Calculated values, LDA in CP2K: layer spacing and mean nearest-neighbour distance for 12 sheets that contain antimony, one row per crystal.

| crystal | form | layer spacing (Å) | mean nearest-neighbour distance (Å) |
|---|---|---|---|
| InSbTe3 | 2 layers | 9.784 | 2.9558 |
| BiSbTe2Se | 2 layers | 9.739 | 2.9641 |
| InSbTe2Se | 3 layers | 9.517 | 2.8878 |
| GaSb | parallel, Sb over Sb | 9.370 | 2.7348 |
| SbP2 | 2 layers | 3.719 | 2.3488 |
| CuSbPCl | 4 layers | 6.838 | 2.4933 |
| Ni2SbTe2 | 3 layers | 7.734 | 2.5511 |
| GeSb2S4 | parallel, S over a deeper S | 12.139 | 2.6277 |
| Sb4Se3S3 | 2 layers | 5.717 | 2.5777 |
| ScGe2SbSe5 | parallel, Se over Se | 16.391 | 2.7079 |
| BSb | parallel, Sb over Sb | 4.481 | 2.1199 |
| Sb4Te3Se3 | 3 layers | 9.695 | 2.9031 |

BiSbTe2Se has the largest mean nearest-neighbour distance in the table (2.9641 Å), and BSb has the smallest mean nearest-neighbour distance (2.1199 Å). Where the mean nearest-neighbour distance is larger, the layer spacing is usually larger too. The rule is not strict.

I note BiSbTe2Se as an exception. Against ScGe2SbSe5, it has the larger mean nearest-neighbour distance (2.9641 Å against 2.7079 Å), while its layer spacing is smaller (9.739 Å against 16.391 Å). For GaSb and ScGe2SbSe5 the mean nearest-neighbour distance is almost the same (2.7348 Å, 2.7079 Å). The layer spacing is not: 9.370 Å for GaSb, 16.391 Å for ScGe2SbSe5.